For 10 sheets that contain tin we compute the band gap, energy above the bulk and effective electron mass with r2SCAN+D3(BJ), using the unnamed code, and collect the results in the table below.

| crystal | form | band gap (eV) | energy above the bulk (J/m²) | electron mass (mₑ) |
|---|---|---|---|---|
| Ga2SnI6 | 2 layers | 2.42 | 0.175 | 0.6 |
| Pt2Sn3S10 | 2 layers | 1.73 | 0.326 | 0.9 |
| ZnSnSe2 | single layer | 1.54 | 0.320 | 0.4 |
| ZnSn3O4 | 3 layers | 1.49 | 0.489 | 1.0 |
| FeSn2C6N6 | 2 layers | 4.05 | 0.390 | 1.8 |
| MgSn5O6 | single layer | 3.10 | 0.419 | 1.5 |
| GeSnS4 | 2 layers | 1.59 | 0.295 | 0.3 |
| SnS2 | 2 layers | 1.85 | 0.297 | 0.4 |
| BaSnF4 | 2 layers | 3.81 | 0.293 | 0.4 |
| Sn2O3 | 2 layers | 2.01 | 0.354 | 0.5 |

Crystals with a higher energy above the bulk mostly have a larger effective electron mass as well. One exception concerns ZnSnSe2 and Ga2SnI6: ZnSnSe2 has the higher energy above the bulk, 0.320 J/m² compared with 0.175 J/m², but its effective electron mass, 0.4 mₑ, is smaller than the 0.6 mₑ of Ga2SnI6. ZnSn3O4 shows the highest energy above the bulk in the table (0.489 J/m²), while Ga2SnI6 shows the lowest (0.175 J/m²). Averaged over the 3 crystals that contain oxygen, the energy above the bulk is 0.421 J/m². For the rest of the table it is 0.299 J/m².